# Band gap, density and mean nearest-neighbour distance for a set of crystals of space group P2 that contain germanium

Listed below are the calculated band gap, density and mean nearest-neighbour distance of 10 crystals of space group P2 that contain germanium. The calculations were done with PBE in VASP 6.6.1.

```
crystal	band gap (eV)	density (g/cm³)	mean nearest-neighbour distance (Å)
SiGeO4	4.12	3.30	1.669
HfTi3Si6Ge2	0.00	5.79	2.596
ZrTi2GeO8	2.67	4.38	1.941
Ti3WSi5Ge3	0.00	6.46	2.566
ZrTiSi2Ge2	0.00	5.75	2.657
SiGePbS6	0.24	2.83	2.220
ZrTaSi2Ge2	0.00	7.97	2.651
SiGeTeS3	1.74	3.26	2.248
ZrHfTiGeO8	3.04	5.59	1.946
GeBiSbTe4	0.00	6.35	2.890
```

If the table is split into the 3 crystals that contain oxygen and the others, the mean band gap is 3.28 eV for the first group and 0.28 eV for the second. In most cases, a larger mean nearest-neighbour distance goes together with a smaller band gap. SiGeTeS3 is an exception to this trend: its mean nearest-neighbour distance is larger than that of SiGePbS6 (2.248 Å against 2.220 Å), yet its band gap is larger (1.74 eV against 0.24 eV).